Calculated values of minimum direct gap and electron affinity for films with (11-20) faces that contain germanium

Calculations with PBE in CP2K were carried out for 14 films with (11-20) faces that contain germanium. The resulting minimum direct gap and electron affinity are summarized in the table. The calculations were carried out on structures that had already been relaxed with PBEsol.

```
crystal,crystal structure,film,minimum direct gap (eV),electron affinity (eV)
Ge2TeSe(11-20),R3m,8.1 Å,0.746,4.2
ZnGeN2(11-20),P3m1,4.8 Å,0.549,5.1
Ge4SnTe4Se(11-20),R3m,4.2 Å,0.653,3.9
Si5Ge(11-20),P3m1,"3.9 Å, H-capped",2.181,2.9
SiGe(11-20),R-3m,"3.9 Å, H-capped",2.185,2.9
ZnGeAs2(11-20),R3m,8.0 Å,0.507,4.6
SiGe3(11-20),P3m1,"9.9 Å, H-capped",1.373,3.4
MgGeN2(11-20),R-3m,5.9 Å,0.751,3.7
GeSnTe2(11-20),R3m,10.7 Å,0.538,3.9
Hf2NiPtGe2(11-20),R3m,4.2 Å,0.301,3.7
SiGe2C(11-20),P3m1,3.5 Å,0.492,4.5
Si3Ge(11-20),R3m,"7.8 Å, H-capped",1.330,3.4
Si2Ge5C(11-20),P3m1,9.4 Å,0.296,4.3
Ge2SnTe2Se(11-20),P3m1,8.3 Å,0.751,4.0
```

The minimum direct gap is largest for SiGe(11-20) (2.185 eV) and smallest for Si2Ge5C(11-20) (0.296 eV). Crystals with a larger electron affinity tend to have a smaller minimum direct gap. Counter to the trend, Ge2TeSe(11-20) shows a minimum direct gap of 0.746 eV, which is larger than the 0.301 eV found for Hf2NiPtGe2(11-20), even though Ge2TeSe(11-20) has the larger electron affinity (4.2 eV against 3.7 eV). The 6 crystals that contain silicon have a mean minimum direct gap of 1.310 eV, compared with 0.600 eV for the remaining crystals.